Below are the volume per atom and onset of strong absorption of 12 crystals that contain barium. We calculated them with PBEsol, using GPAW. Whether each crystal can be made is not shown by these calculations. Some exist only on paper.

```
crystal,volume per atom (Å³),onset of absorption above 10 per μm (eV)
BaSrSb2O6 (Cm),14.7,1.77
BaTi2PbO6 (P4mm),12.6,3.01
Ba2BiSbO6 (R-3),15.6,2.78
Ba2ZrTiO6 (P4/mmm),13.6,3.09
Ba2TaBiO6 (C2/m),15.6,3.13
BaSrBi2O6 (Cm),16.0,1.04
Ba3PdO4 (I4/mmm),17.9,3.09
Ba3PbO4 (Amm2),20.3,2.76
BaSrP2O6 (Cm),15.1,1.58
Ba3AsPS8 (P3m1),25.3,2.90
BaO (NiAs type),20.2,3.62
Ba3SnO4 (Amm2),19.9,2.62
```

Of all the crystals here, BaO has the highest onset of strong absorption: 3.62 eV. At the other end sits BaSrBi2O6, with 1.04 eV. Do not look for a pattern between onset of strong absorption and volume per atom here. The table shows none.